Table of point defects in crystals that contain indium with maximum gap near the Fermi level and defect formation energy

9 point defects in crystals that contain indium, each with its maximum gap near the Fermi level and defect formation energy. The numbers come from my PBE calculations in Quantum ESPRESSO 7.5.

\begin{tabular}{lrrrr}
\hline
crystal & crystal structure & defect & max. gap near the Fermi level (eV) & defect formation energy (eV) \\
\hline
Sc4InN5 & R-3m & N vacancy (site 1 of 3), cell of 29 atoms & 0.60 & 3.4 \\
AlGaIn2N4 & Cm & Al-on-In antisite (site 1 of 2), cell of 32 atoms & 0.87 & -2.7 \\
AlGaIn2O6 & P-6m2 & Ga-on-In antisite, cell of 30 atoms & 1.53 & -0.3 \\
Al3Ga2InN6 & Cm & In-on-Ga antisite (site 2 of 2), cell of 36 atoms & 1.94 & 1.3 \\
InCu7O4 & P2/m & Cu vacancy (site 4 of 4), cell of 23 atoms & 0.35 & 0.0 \\
AlGaIn3N5 & R3m & N vacancy (site 3 of 5), cell of 29 atoms & 0.45 & 3.6 \\
InAlN2 & Pmc2\_1 & Al vacancy, cell of 31 atoms & 0.73 & 8.9 \\
Sc7InN8 & C2/m & Sc vacancy (site 4 of 4), cell of 31 atoms & 0.87 & 9.2 \\
In2CdO4 & spinel & Cd vacancy, cell of 27 atoms & 0.82 & 5.4 \\
\hline
\end{tabular}

I find no clear relation between the maximum gap near the Fermi level and the defect formation energy in this table. The maximum gap near the Fermi level ranges from 0.35 eV for the Cu vacancy in InCu7O4 to 1.94 eV for the In-on-Ga antisite in Al3Ga2InN6.